**Films that contain silicon: work function and mean nearest-neighbour distance**

The following work function and mean nearest-neighbour distance of 8 films that contain silicon come from calculations I ran in the unnamed plane-wave code with PBEsol.

| crystal | crystal structure | film | work function (eV) | mean nearest-neighbour distance (Å) |
|---|---|---|---|---|
| BaPdSiGe2(100) | I4mm | 6.8 Å | 3.687 | 2.6518 |
| ThCoSi3(100) | I4mm | 12.4 Å | 3.992 | 2.3906 |
| MoSiGe(110) | I4mm | 11.5 Å | 4.271 | 2.5646 |
| ZrTiSi4(010) | Amm2 | 3.6 Å | 4.397 | 2.4356 |
| Si4C(010) | C2/m | 3.5 Å | 4.603 | 1.9219 |
| CoSi2(110) | fluorite | 3.8 Å | 4.848 | 2.2641 |
| Ta7Si2C5(11-20) | – | 11 Å, Si at the surface | 4.851 | 2.2687 |
| Co2PtSi6(10-10) | P-3m1 | 13.2 Å | 4.941 | 2.2834 |

Of all entries, BaPdSiGe2(100) shows the largest mean nearest-neighbour distance (2.6518 Å) and Si4C(010) the smallest (1.9219 Å). As a rule, a larger mean nearest-neighbour distance goes with a smaller work function here, with some exceptions. Co2PtSi6(10-10) and Si4C(010) go against this: Co2PtSi6(10-10) has the larger mean nearest-neighbour distance of the two (2.2834 Å against 1.9219 Å), yet its work function is larger (4.941 eV against 4.603 eV).